## The effective electron mass, shear modulus, elastic constant C13 and elastic constant C44 of crystals of two elements

The table below lists the effective electron mass, shear modulus, elastic constant C13 and elastic constant C44 of 10 crystals of two elements, calculated with rVV10 in the unnamed plane-wave code.

```
crystal	structure	electron mass (mₑ)	shear modulus (GPa)	C13 (GPa)	C44 (GPa)
BN	P6_3/mmc	0.56	89.9	-3	3
WO2	P6_3/mmc	0.59	61.0	15	12
NiO2	CdI2 type	0.74	46.5	25	12
WS2	P6_3/mmc	0.56	39.0	13	14
MoS2	P6_3/mmc	0.67	35.7	13	14
MoTe2	P6_3/mmc	0.54	26.4	14	16
PbO	P4/nmm	0.25	12.5	19	17
ZnI2	P4_2/nmc	0.21	8.8	12	10
CdI2	P4_2/nmc	0.21	6.1	13	8
HgI2	P4_2/nmc	0.15	5.2	15	6
```

Of the crystals in the table, NiO2 has the largest effective electron mass (0.74 mₑ) and HgI2 the smallest (0.15 mₑ). The effective electron mass and the shear modulus tend to increase together: crystals with a larger effective electron mass mostly show a higher shear modulus. The tendency does not hold for MoS2 and BN. The effective electron mass is 0.67 mₑ for MoS2 and 0.56 mₑ for BN, but the shear modulus of MoS2, 35.7 GPa, is lower than the 89.9 GPa of BN.